Using FLEUR MaX-R8.1 with LDA, we calculated the band gaps of 10 crystals with the half-Heusler structure, and the results are collected in the table. Relaxation of the structures had been done with r2SCAN ahead of these runs. Values of mean atomic mass follow from the formula alone.

```json
[
  {"crystal": "LiZnAs", "mean atomic mass (u)": 49.08, "band gap (eV)": 0.490},
  {"crystal": "MgCuSb", "mean atomic mass (u)": 69.87, "band gap (eV)": 0.000},
  {"crystal": "LiZnP", "mean atomic mass (u)": 34.43, "band gap (eV)": 1.174},
  {"crystal": "VRuSi", "mean atomic mass (u)": 60.03, "band gap (eV)": 0.000},
  {"crystal": "VCoSi", "mean atomic mass (u)": 45.99, "band gap (eV)": 0.501},
  {"crystal": "MgZnSi", "mean atomic mass (u)": 39.26, "band gap (eV)": 0.000},
  {"crystal": "LiInGe", "mean atomic mass (u)": 64.80, "band gap (eV)": 0.000},
  {"crystal": "LiZnSb", "mean atomic mass (u)": 64.69, "band gap (eV)": 0.520},
  {"crystal": "VPtSi", "mean atomic mass (u)": 91.37, "band gap (eV)": 0.000},
  {"crystal": "LiZnN", "mean atomic mass (u)": 28.78, "band gap (eV)": 0.732}
]
```

No monotonic trend in band gap appears down the group: LiZnN 0.732 eV, LiZnP 1.174 eV, LiZnAs 0.490 eV, LiZnSb 0.520 eV. Crystals with a higher mean atomic mass mostly have a smaller band gap, though there are exceptions.

Consider LiZnSb and MgZnSi. Although the mean atomic mass of LiZnSb is higher (64.69 u against 39.26 u), its band gap is larger: 0.520 eV against 0.000 eV. For LiInGe and LiZnSb, the mean atomic mass hardly differs (64.80 u against 64.69 u), while the band gap does (0.000 eV against 0.520 eV).